# Calculated band gap and ionisation energy across films that contain phosphorus

Listed below are 6 films that contain phosphorus, each with its band gap and ionisation energy as calculated with PBE+D3 in Quantum ESPRESSO. All structures had first been relaxed with PBEsol.

```
crystal       crystal structure                    film  band gap (eV)  ionisation energy (eV)
In2SbP(110)                   –  8 Å, Sb at the surface            0.5                    4.21
Mg3P2(11-20)              P-3m1                  12.4 Å            1.0                    4.29
In2PN(110)                    –   8 Å, N at the surface            0.2                    4.81
In2AsP(110)                   –  8 Å, As at the surface            1.1                    4.91
InP(110)                      –   8 Å, P at the surface            1.3                    5.22
Al2PN(11-20)                R3m                   6.9 Å            1.4                    5.25
```

- At the top of the range in ionisation energy stands Al2PN(11-20) with 5.25 eV, while In2SbP(110), with 4.21 eV, sits at the bottom.
- Broadly, the band gap and the ionisation energy move in the same direction: the larger the one, the higher the other, with some exceptions.
- Against this tendency, In2SbP(110) has a larger band gap than In2PN(110) (0.5 eV against 0.2 eV) but a lower ionisation energy (4.21 eV against 4.81 eV).